**Mean nearest-neighbour distance and density of crystals of three elements**

This table covers mean nearest-neighbour distance and density for 11 crystals of three elements. The numbers come from calculations. They were run in MACE with MACE-MPA-0. The mean atomic mass comes straight from the chemical formula. It is not part of the calculations.

| crystal | mean atomic mass (u) | mean nearest-neighbour distance (Å) | density (g/cm³) |
|---|---|---|---|
| RbLi2H3 (P-3m1) | 17.06 | 2.289 | 2.16 |
| Si3CO8 (C2) | 18.69 | 1.532 | 2.52 |
| Mg3PbS4 (Pm-3m) | 51.04 | 2.744 | 4.10 |
| YHO2 (P2_1/m) | 30.48 | 1.631 | 4.46 |
| Ca2TaO4 (Cmce) | 46.44 | 2.104 | 5.62 |
| TaVSi2 (P-6m2) | 72.02 | 2.484 | 6.00 |
| GeSn2C (P3m1) | 80.52 | 2.337 | 6.02 |
| La3Sb2S (P-3m1) | 115.39 | 3.136 | 6.04 |
| CuSnO3 (R3c) | 46.05 | 2.064 | 6.64 |
| Co2Ni4Pd (R-3m) | 65.58 | 2.477 | 9.31 |
| ScRe6Ge6 (P6/mmm) | 122.92 | 2.602 | 12.76 |

La3Sb2S has the largest mean nearest-neighbour distance in the table, at 3.136 Å. Si3CO8 has the smallest, at 1.532 Å. There is a trend here. Where the mean nearest-neighbour distance is larger, the mean atomic mass is mostly higher as well. Not every pair fits. Mg3PbS4 has the larger mean nearest-neighbour distance, 2.744 Å compared with 2.337 Å for GeSn2C. Its mean atomic mass, 51.04 u, is lower than the 80.52 u of GeSn2C.